### Band gaps computed for a set of crystals that contain germanium

This table gives computed band gaps for 11 crystals that contain germanium. The calculations used LDA as implemented in GPAW. All structures had been relaxed with PBEsol before these calculations. The mean atomic mass column requires no calculation. The formula alone determines it.

| crystal | structure | band gap (eV) | mean atomic mass (u) |
|---|---|---|---|
| Ni4Si3Ge | Amm2 | 0.00 | 49.0 |
| SiGe3O8 | P2/m | 2.13 | 31.2 |
| VCo6Ge6 | P6/mmm | 0.00 | 64.6 |
| TiGe3O8 | C2/m | 1.45 | 32.8 |
| CaGeN2 | I-42d | 2.82 | 35.2 |
| Pt2SiGe | Pmn2_1 | 0.00 | 122.7 |
| Sr2GeTe3 | P-3m1 | 0.90 | 105.1 |
| Zr2HfGeO8 | P-4m2 | 1.01 | 46.8 |
| Mn2CoGe | F-43m | 0.00 | 60.4 |
| Li2Ta2SiGeO10 | C2 | 3.73 | 39.8 |
| Co4Si3Ge | Amm2 | 0.00 | 49.1 |

Crystals with a higher mean atomic mass tend to have a smaller band gap. The trend is not strict. Compare Sr2GeTe3 with Ni4Si3Ge. The mean atomic mass is higher for Sr2GeTe3 (105.1 u against 49.0 u). The band gap is larger for Sr2GeTe3 (0.90 eV against 0.00 eV). The trend likewise fails for Li2Ta2SiGeO10 and SiGe3O8. With 39.8 u against 31.2 u, Li2Ta2SiGeO10 has the higher mean atomic mass. The band gap of Li2Ta2SiGeO10 (3.73 eV) is still larger than that of SiGe3O8 (2.13 eV). We separate the 4 crystals that contain oxygen from the rest. Their mean band gap is 2.08 eV, against 0.53 eV for the others. Measured band gaps are usually larger than those from LDA.